# Exercise: comparing electron affinity and band gap across films with (0001) faces

The table below lists the electron affinity and band gap of 10 films with (0001) faces, all calculated with WC in SIESTA 5.4.2. Keep in mind that the geometries come from an earlier relaxation with PBEsol.

```json
[
  {"crystal": "SiGe(0001)", "crystal structure": "R-3m", "film": "12.8 Å, H-capped", "electron affinity (eV)": 3.52, "band gap (eV)": 0.99},
  {"crystal": "TiZnO3(0001)", "crystal structure": "R-3", "film": "4.6 Å", "electron affinity (eV)": 3.15, "band gap (eV)": 2.87},
  {"crystal": "Y2O3(0001)", "crystal structure": "R-3c", "film": "10.0 Å", "electron affinity (eV)": 0.42, "band gap (eV)": 3.05},
  {"crystal": "Cu3AuO2(0001)", "crystal structure": "R-3m", "film": "8.7 Å", "electron affinity (eV)": 5.21, "band gap (eV)": 0.29},
  {"crystal": "Ge3N4(0001)", "crystal structure": "P6_3/m", "film": "4.6 Å", "electron affinity (eV)": 5.52, "band gap (eV)": 0.47},
  {"crystal": "La2O3(0001)", "crystal structure": "P-3m1", "film": "6.0 Å", "electron affinity (eV)": 1.33, "band gap (eV)": 4.14},
  {"crystal": "Al2O3(0001)", "crystal structure": "R-3c", "film": "6.5 Å", "electron affinity (eV)": 1.96, "band gap (eV)": 5.27},
  {"crystal": "Si(0001)", "crystal structure": "P6_3/mmc", "film": "9.5 Å, H-capped", "electron affinity (eV)": 3.80, "band gap (eV)": 0.79},
  {"crystal": "SiO2(0001)", "crystal structure": "P3_221", "film": "9.1 Å", "electron affinity (eV)": 4.66, "band gap (eV)": 3.77},
  {"crystal": "Lu2O3(0001)", "crystal structure": "P-3m1", "film": "17.2 Å", "electron affinity (eV)": 2.75, "band gap (eV)": 3.68}
]
```

Of all the crystals listed, Ge3N4(0001) has the largest electron affinity, 5.52 eV, while Y2O3(0001) has the smallest, 0.42 eV. As a rule, a larger band gap tends to come with a smaller electron affinity in this table, though not in every case. Compare SiO2(0001) and TiZnO3(0001). SiO2(0001) has the larger band gap, 3.77 eV against 2.87 eV. But its electron affinity, 4.66 eV, is larger than the 3.15 eV of TiZnO3(0001). A further exception is found with Al2O3(0001) and Y2O3(0001). Of the two, Al2O3(0001) has the larger band gap, 5.27 eV compared with 3.05 eV for Y2O3(0001), but its electron affinity is larger, at 1.96 eV against 0.42 eV. Among the crystals, 7 contain oxygen. Their electron affinity averages 2.78 eV, and that of the other crystals averages 4.28 eV.